Band gaps of crystals of space group I-42m that contain oxygen

This table holds calculated band gaps for 6 crystals of space group I-42m that contain oxygen. The method was revPBE, and the program SIESTA. The crystal structures had been relaxed beforehand with a different method, PBE. The mean atomic mass requires no calculation of the kind described here. It is fixed by the formula.

```
crystal    band gap (eV)  mean atomic mass (u)
ZrSn3O8             1.67                    48
SrTi2PbO6           1.93                    49
ZrHf2TiO8           3.34                    52
SrZr2PbO6           3.39                    57
SrHf2PbO6           3.47                    75
ZrHf3O8             4.43                    63
```

As a tendency, the crystals whose mean atomic mass is higher also show a larger band gap. Against the tendency, SrHf2PbO6 shows a higher mean atomic mass than ZrHf3O8 (75 u against 63 u) together with a smaller band gap (3.47 eV against 4.43 eV). The band gap grows at each step of the series SrTi2PbO6 1.93 eV, SrZr2PbO6 3.39 eV, SrHf2PbO6 3.47 eV, in which one element descends its group.

It should be recorded that calculations of this type do not settle whether the crystals can be made, and some have not been made.